## Computed defect formation energy and maximum shift of a host atom across point defects in crystals that contain tantalum

For this screening we calculated the defect formation energy and maximum shift of a host atom of 10 point defects in crystals that contain tantalum using PBEsol as implemented in GPAW, and the results are collected in the table.

```
crystal     crystal structure                                                            defect  defect formation energy (eV)  max. shift of a host atom (Å)
Ta2Se5                   Pbam                                 Ta interstitial, cell of 29 atoms                         1.951                           0.49
Ta                        bcc                                  C interstitial, cell of 33 atoms                        -0.878                           0.39
Ta2C                CdI2 type                                 Ta interstitial, cell of 28 atoms                        10.261                           0.27
Ta3NbSi4C8              I-4m2                                      Si vacancy, cell of 31 atoms                         2.320                           0.25
ZrTaC2                   Pmm2                         C vacancy (site 3 of 6), cell of 23 atoms                         0.867                           0.11
TaBe12                 I4/mmm                       Be vacancy (12-fold site), cell of 25 atoms                         1.651                           0.08
TaWSi4                   Cmmm  Ta-on-Si antisite (next to 5 Si, 2 Ta and 3 W), cell of 36 atoms                         2.361                           0.07
TaNbAsP                    Cm                         P vacancy (site 1 of 2), cell of 23 atoms                         4.751                           0.05
Ta2Si                  I4/mcm                                  H interstitial, cell of 25 atoms                        -0.097                           0.05
TaWMo                    I4mm                               Mo-on-Ta antisite, cell of 27 atoms                         0.400                           0.02
```

Across this set, knowing the defect formation energy of a crystal says little about its maximum shift of a host atom. The highest defect formation energy belongs to the Ta interstitial in Ta2C and the lowest defect formation energy to the C interstitial in Ta, with 10.261 eV and -0.878 eV respectively. Averaged over the 3 crystals that contain carbon, the defect formation energy is 4.483 eV. For the others it is 1.448 eV. The defects are neutral, and their energies refer to atoms exchanged with the pure elements.